For 9 crystals of four elements, we calculated the volume per atom, formation energy and density with MACE-MPA-0+D3(BJ), using MACE 0.3.16, and the results are collected in the table below. The column for mean atomic mass is derived from each formula and does not depend on the calculations.

| crystal | structure | volume per atom (Å³) | mean atomic mass (u) | formation energy (eV/atom) | density (g/cm³) |
|---|---|---|---|---|---|
| MgCd4Te2Se3 | R3m | 30.826 | 96.6 | -0.587 | 5.204 |
| K2LaAlTe4 | C2/m | 33.445 | 94.3 | -1.015 | 4.683 |
| LaNbPb2O6 | Amm2 | 17.789 | 74.2 | -2.352 | 6.928 |
| CeZrS2O2 | R3m | 18.299 | 54.6 | -2.626 | 4.953 |
| La2YScO6 | Cm | 14.451 | 50.8 | -3.640 | 5.833 |
| Sr2ZrTiO6 | I4/m | 13.063 | 41.0 | -3.424 | 5.216 |
| Li2CdGeO4 | C222_1 | 12.538 | 32.9 | -1.928 | 4.353 |
| ZrTi2GeO8 | Cm | 12.143 | 32.3 | -2.912 | 4.417 |
| Ca2ZrTiO6 | Pmm2 | 13.561 | 31.5 | -3.333 | 3.860 |

There is a broad tendency for the volume per atom to be larger in crystals whose mean atomic mass is higher. An exception is Li2CdGeO4: its mean atomic mass is higher than that of Ca2ZrTiO6 (32.9 u against 31.5 u), yet its volume per atom is smaller (12.538 Å³ against 13.561 Å³). The largest volume per atom in the table belongs to K2LaAlTe4 (33.445 Å³), and the smallest belongs to ZrTi2GeO8 (12.143 Å³).